## Results for crystals that contain lithium (density, formation energy and mean nearest-neighbour distance)

I calculated the density, formation energy and mean nearest-neighbour distance of 9 crystals that contain lithium with r2SCAN, using the unnamed plane-wave code, and the values are collected in the table below.

\begin{tabular}{lrrrr}
\hline
crystal & structure & density (g/cm³) & formation energy (eV/atom) & mean nearest-neighbour distance (Å) \\
\hline
Ba2LiReO6 & Fm-3m & 7.0 & -2.592 & 2.110 \\
Li4GeCO6 & C2 & 3.0 & -1.994 & 1.638 \\
Li5In3O4 & P2 & 3.9 & -1.409 & 1.876 \\
LiNbBr3 & P6\_3/mmc & 3.4 & -1.049 & 2.513 \\
LiAgO & R3m & 6.1 & -0.891 & 2.085 \\
LiAgS & I4/mmm & 3.6 & -0.772 & 2.372 \\
Na3LiH4 & Pm-3m & 1.3 & -0.292 & 2.324 \\
LiAu8 & I4/mmm & 17.1 & -0.163 & 2.841 \\
Li13Al5 & P-3m1 & 1.2 & -0.114 & 2.711 \\
\hline
\end{tabular}

There is a loose tendency for crystals with a higher formation energy to have a larger mean nearest-neighbour distance too. An exception I noticed is Li5In3O4: its formation energy of -1.409 eV/atom is above the -2.592 eV/atom of Ba2LiReO6, but its mean nearest-neighbour distance, 1.876 Å, is smaller than the 2.110 Å I get for Ba2LiReO6.